### Crystals that contain bismuth, calculated band gaps

This page collects calculated band gaps for 11 crystals that contain bismuth. The calculations were carried out in VASP at the B3LYP level. All structures had been relaxed beforehand, with PBEsol. Mean atomic masses are taken from the formulas and are not results of the calculations.

```json
[
  {"crystal": "Cs2AgBiBr6", "structure": "Fm-3m", "mean atomic mass (u)": 106.21, "band gap (eV)": 2.5},
  {"crystal": "NaBiS2", "structure": "I4_1/amd", "mean atomic mass (u)": 74.02, "band gap (eV)": 1.7},
  {"crystal": "BiPO4", "structure": "P2_1/c", "mean atomic mass (u)": 50.66, "band gap (eV)": 5.7},
  {"crystal": "Bi2O3", "structure": "Pccn", "mean atomic mass (u)": 93.19, "band gap (eV)": 3.8},
  {"crystal": "BiSbTe2Se", "structure": "C2", "mean atomic mass (u)": 132.98, "band gap (eV)": 0.9},
  {"crystal": "BiSbTe2S", "structure": "Pm", "mean atomic mass (u)": 123.60, "band gap (eV)": 1.0},
  {"crystal": "ScGaBi2O6", "structure": "R3", "mean atomic mass (u)": 62.86, "band gap (eV)": 4.7},
  {"crystal": "TaNb3Bi2As2", "structure": "Cm", "mean atomic mass (u)": 128.43, "band gap (eV)": 0.0},
  {"crystal": "NaBiS2", "structure": "Cmmm", "mean atomic mass (u)": 74.02, "band gap (eV)": 2.0},
  {"crystal": "BiSbO4", "structure": "P2_1/c", "mean atomic mass (u)": 65.79, "band gap (eV)": 3.1},
  {"crystal": "Sc2FeBiO6", "structure": "Cm", "mean atomic mass (u)": 45.07, "band gap (eV)": 3.3}
]
```

When the crystals are compared by band gap, those with the larger values are mostly found to have a lower mean atomic mass. Cs2AgBiBr6 and NaBiS2 (I4_1/amd) go against this. Although the band gap of Cs2AgBiBr6 (2.5 eV) is larger than that of NaBiS2 (I4_1/amd) (1.7 eV), a higher mean atomic mass is obtained for Cs2AgBiBr6: 106.21 u against 74.02 u.

The largest band gap in the table is found for BiPO4 (5.7 eV), the smallest for TaNb3Bi2As2 (0.0 eV). The mean band gap is 4.1 eV for the 5 crystals that contain oxygen and 1.4 eV for all others.